I calculated the density and volume per atom of 9 crystals of space group Cm with PET-OMat-S. The program used was UPET. The results are collected in the table. The calculations did not produce the mean atomic mass. It was worked out from the formula.

```
crystal	density (g/cm³)	mean atomic mass (u)	volume per atom (Å³)
Pt5Mo	19.024	178.6	15.6
Fe2NiPdPt2	14.145	111.2	13.1
TaMo5N6	10.002	62.1	10.3
Al2Ga3InN6	5.320	38.5	12.0
Al3Ga3Bi2SbAs3	5.264	87.9	27.7
Ge2Bi2S5	5.160	80.4	25.9
Zn4Be2TeSe3S2	4.623	59.0	21.2
AlInB6N8	3.977	19.9	8.3
Al2B3N5	2.916	15.6	8.9
```

Most crystals with a higher mean atomic mass also show a larger volume per atom. This does not have to hold for every pair. One exception can be seen when Pt5Mo is compared with Al3Ga3Bi2SbAs3. Pt5Mo has the higher mean atomic mass, 178.6 u against 87.9 u. But its volume per atom is smaller, 15.6 Å³ against 27.7 Å³.

The tendency also fails for Fe2NiPdPt2 and Ge2Bi2S5. Fe2NiPdPt2 has a mean atomic mass of 111.2 u, while Ge2Bi2S5 has 80.4 u. So Fe2NiPdPt2 has the higher mean atomic mass. Its volume per atom is smaller, though, with 13.1 Å³ against 25.9 Å³ for Ge2Bi2S5. I split the table into two groups. The 4 crystals that contain nitrogen have a mean volume per atom of 9.9 Å³. For the rest, the mean is 20.7 Å³. Al3Ga3Bi2SbAs3 has a volume per atom of 27.7 Å³. This is the largest volume per atom in the table. AlInB6N8 has the smallest volume per atom, at 8.3 Å³.